# Computed mean nearest-neighbour distance and density for crystals of space group Pmm2

Listed here are 13 crystals of space group Pmm2 with their mean nearest-neighbour distance and density, calculated with CHGNet 0.3.0 in the chgnet package. Unlike the other columns, the mean atomic mass comes from the formula, not from the calculations.

```
crystal    mean atomic mass (u)  mean nearest-neighbour distance (Å)  density (g/cm³)
AlGa3P4                      45                                2.380              3.6
Li2TiTeO6                    29                                1.885              3.9
NaSbTeS                      76                                2.822              4.5
Li2TaNbO6                    38                                1.953              4.9
Ga3AlN4                      37                                1.934              5.3
Sn2SeS                       87                                2.891              5.4
MnCoB4                       26                                1.856              5.6
Ga4BiAs3                     89                                2.530              5.7
Zr2HfSiO8                    43                                1.986              6.4
WSnO5                        55                                1.913              6.9
InAg6Sn                     110                                2.940              9.1
NiRu3                        90                                2.621             11.3
Ru11Mo                      101                                2.647             11.9
```

The mean nearest-neighbour distance is largest for InAg6Sn and smallest for MnCoB4. Crystals with a larger mean nearest-neighbour distance mostly have a higher mean atomic mass as well. An exception is NaSbTeS. Its mean nearest-neighbour distance is larger than that of Ga4BiAs3 (2.822 Å against 2.530 Å), but its mean atomic mass is lower: 76 u against 89 u. Li2TaNbO6 and WSnO5 likewise depart from the trend. Of the two, Li2TaNbO6 has the larger mean nearest-neighbour distance (1.953 Å and 1.913 Å). The mean atomic mass of Li2TaNbO6 (38 u) is nonetheless lower than that of WSnO5 (55 u).

Some of these crystals exist only on paper. The calculations do not show whether all of them can be made.